### Computed net spin moment per atom and mean nearest-neighbour distance for crystals that contain arsenic

Below are 6 crystals that contain arsenic with their net spin moment per atom and mean nearest-neighbour distance, each calculated with PBE using VASP 6.6.1.

| crystal | structure | net moment per atom (μB) | mean nearest-neighbour distance (Å) |
|---|---|---|---|
| CrCuAsBr | R3m | 0.750 | 2.41 |
| CrFeAs4 | P2/m | 0.000 | 2.40 |
| EuSnAsN | P3m1 | 1.759 | 2.37 |
| MgMn6Al2GaAs3 | P-6m2 | 0.961 | 2.57 |
| MgMn6Ga3As3 | P-6m2 | 0.981 | 2.56 |
| BaMn2As2 | I4/mmm | 0.785 | 2.61 |

The mean nearest-neighbour distance spans from 2.37 Å for EuSnAsN to 2.61 Å for BaMn2As2. Across the table, the mean nearest-neighbour distance does not follow the net spin moment per atom in any obvious way.